### Values of lattice parameter c and effective electron mass obtained for crystals of space group P31m that contain arsenic

For 16 crystals of space group P31m that contain arsenic, the lattice parameter c and effective electron mass were calculated with r2SCAN using the unnamed code, and the results are given in the following table.

| crystal | c (Å) | electron mass (mₑ) |
|---|---|---|
| AlGa2In3As6 | 6.86 | 0.05 |
| GaIn5As3P3 | 6.89 | 0.05 |
| Al2Ga3InAs6 | 6.67 | 0.08 |
| AlGa2In3As3P3 | 6.76 | 0.10 |
| ScAl2Ga3As6 | 6.64 | 0.10 |
| Sc2AlGa3As6 | 6.77 | 0.10 |
| Ga5InAs3P3 | 6.55 | 0.13 |
| Ga6AsN5 | 5.40 | 0.15 |
| Al6Sb3As2P | 6.86 | 0.15 |
| Al6Sb3AsP2 | 6.82 | 0.17 |
| Al6AsN5 | 5.19 | 0.28 |
| Al5InAs6 | 6.67 | 0.49 |
| Cs3As5O9 | 6.04 | 0.61 |
| Rb3As5O9 | 5.75 | 0.63 |
| K3As5O9 | 5.58 | 0.66 |
| Sc6AsN5 | 5.41 | 1.04 |

- No crystal in the table exceeded GaIn5As3P3 in lattice parameter c (6.89 Å), and none fell below Al6AsN5 (5.19 Å).
- On the whole, where the lattice parameter c was larger, the effective electron mass was smaller.
- Compared with Al2Ga3InAs6, Al6Sb3As2P had a larger lattice parameter c, 6.86 Å against 6.67 Å, and yet a larger effective electron mass, 0.15 mₑ against 0.08 mₑ, contrary to the tendency.
- Al6Sb3AsP2 and ScAl2Ga3As6 formed another exception. Even though Al6Sb3AsP2 showed a larger lattice parameter c than ScAl2Ga3As6 (6.82 Å and 6.64 Å), the effective electron mass calculated for Al6Sb3AsP2, 0.17 mₑ, was larger than the 0.10 mₑ calculated for ScAl2Ga3As6.
- The series K3As5O9 5.58 Å, Rb3As5O9 5.75 Å, Cs3As5O9 6.04 Å differed only in one element, taken from successive rows of the same group, and showed a rise in lattice parameter c at each step.
- The effective electron mass of Ga6AsN5 was 0.15 mₑ and that of Sc6AsN5 was 1.04 mₑ, a clear difference, while their lattice parameter c was nearly equal at 5.40 Å and 5.41 Å.
- For the 3 crystals in the table that contain nitrogen, the lattice parameter c averaged 5.33 Å. The remaining crystals averaged 6.53 Å.